### Table of volume per atom and maximum atomic spin moment for crystals of two elements

For 9 crystals of two elements, the volume per atom and maximum atomic spin moment were calculated with PBEsol, using Quantum ESPRESSO 7.5, and the results are collected in the table.

| crystal | volume per atom (Å³) | max. spin moment of an atom (μB) |
|---|---|---|
| FeNi2 (P2/m) | 10.67 | 2.6 |
| Fe4Co (I4/mmm) | 11.06 | 2.6 |
| Fe4Co (Fmmm) | 10.99 | 2.5 |
| Sc2V (P-6m2) | 19.03 | 0.9 |
| NiPt (WC type) | 13.03 | 0.9 |
| MnCo (P4/mmm) | 10.10 | 0.8 |
| Ni3Ir (Pmm2) | 11.51 | 0.8 |
| Ni3Cu (R-3m) | 10.57 | 0.7 |
| CoSe2 (Pa-3) | 15.66 | 0.0 |

For this set of crystals, knowing the volume per atom says little about the maximum atomic spin moment. FeNi2 and Ni3Cu sit almost level in volume per atom (10.67 Å³ and 10.57 Å³), while their maximum atomic spin moment values, 2.6 μB and 0.7 μB, are well apart.